Using GPAW with PBEsol, the net spin moment per atom, band gap and volume per atom of 7 crystals of space group R3 were calculated, and they are listed in the following table.

```
crystal     net moment per atom (μB)  band gap (eV)  volume per atom (Å³)
MnCdAg2Cl6                     0.500           1.34                  22.3
Ti2MnPbO6                      0.500           1.24                  11.5
FeRuBi2O6                      0.392           0.00                  12.1
ZrTiCoNiO6                     0.500           0.24                  10.5
Cr2FeCoO6                      1.060           0.00                   9.4
Zr2CoNiO6                      0.500           0.29                  11.2
TiCo2SnO6                      0.600           0.00                  10.6
```

Crystals with a larger volume per atom mostly have a smaller net spin moment per atom. Compared with FeRuBi2O6, MnCdAg2Cl6 has a larger volume per atom (22.3 Å³ against 12.1 Å³) but a larger net spin moment per atom (0.500 μB against 0.392 μB), which runs against the trend.